The table below collects the maximum gap near the Fermi level, distance to the site's neighbours and substitution energy of 13 cadmium-doped crystals, all of which were calculated at the r2SCAN+D3(BJ)-ATM level with the unnamed code.

| crystal | crystal structure | defect | max. gap near the Fermi level (eV) | mean distance to neighbours (Å) | substitution energy (eV) |
|---|---|---|---|---|---|
| ZrO2 | P4_2/nmc | Cd-doped, cell of 48 atoms | 4.3 | 2.187 | 11.657 |
| TiZnO3 | R-3 | Cd-doped, cell of 40 atoms | 3.5 | 2.248 | 0.832 |
| CaGa2O4 | spinel | Cd-doped, cell of 28 atoms | 3.2 | 2.133 | 3.554 |
| Ca2SnO4 | Pbam | Cd-doped, cell of 28 atoms | 2.5 | 2.211 | 5.324 |
| ZnGeO3 | R3c | Cd-doped, cell of 40 atoms | 2.4 | 2.106 | 1.116 |
| MgInAg2F7 | Imma | Cd-doped, cell of 44 atoms | 2.0 | 2.232 | 2.546 |
| Al2GaInAsP3 | Cm | Cd-doped, cell of 48 atoms | 1.5 | 2.536 | 2.073 |
| ZnCu2SiSe4 | Pmn2_1 | Cd-doped, cell of 32 atoms | 0.9 | 2.630 | 0.190 |
| GaAgSe2 | I-42d | Cd-doped, cell of 40 atoms | 0.9 | 2.612 | 0.982 |
| MgCu2GeTe4 | I-42m | Cd-doped, cell of 32 atoms | 0.4 | 2.797 | -0.035 |
| GaAgO2 | Pna2_1 | Cd-doped, cell of 32 atoms | 0.4 | 2.160 | 3.851 |
| InCuTe2 | I-42d | Cd-doped, cell of 32 atoms | 0.4 | 2.816 | 0.322 |
| CuAgHgSiSe4 | I-4 | Cd-doped, cell of 32 atoms | 0.3 | 2.682 | -0.940 |

In most of these crystals a higher substitution energy is matched by a smaller distance to the site's neighbours, although this holds as a tendency rather than a rule. One pair that goes against it is Cd-doped Ca2SnO4 and Cd-doped ZnGeO3. Although Cd-doped Ca2SnO4 has the higher substitution energy, 5.324 eV compared with 1.116 eV, its distance to the site's neighbours of 2.211 Å is larger than the 2.106 Å of Cd-doped ZnGeO3.

Throughout, the defects are taken to be neutral, and their energies are referred to the pure elements with which atoms are exchanged.